## Density of states near the Fermi level and work function of films with (010) faces that contain copper

The table lists the density of states near the Fermi level and work function of 8 films with (010) faces that contain copper. The values were calculated with PBEsol in GPAW 26.7.0.

| crystal | crystal structure | film | DOS within 0.2 eV of the Fermi level (states/eV per atom) | work function (eV) |
|---|---|---|---|---|
| AlCuAg(010) | Imm2 | 7.9 Å | 0.32 | 4.1 |
| Al3Cu2(010) | – | 9 Å, Al at the surface | 0.36 | 4.2 |
| Cu3Pt(010) | C2/m | 5.4 Å | 0.37 | 4.6 |
| Al5Ni2Cu3(010) | Cm | 4.0 Å | 0.50 | 4.6 |
| NiCu5(010) | C2/m | 3.8 Å | 0.58 | 4.7 |
| Ca2CuO3(010) | Immm | 3.8 Å | 0.59 | 4.0 |
| ScCu(010) | Cmcm | 9.9 Å | 0.92 | 3.5 |
| TiCuMo2(010) | – | 9 Å, Cu at the surface | 1.09 | 4.4 |

Of the crystals in the table, NiCu5(010) has the largest work function, at 4.7 eV. ScCu(010) has the smallest, at 3.5 eV. No clear link between the density of states near the Fermi level and the work function appears in these data.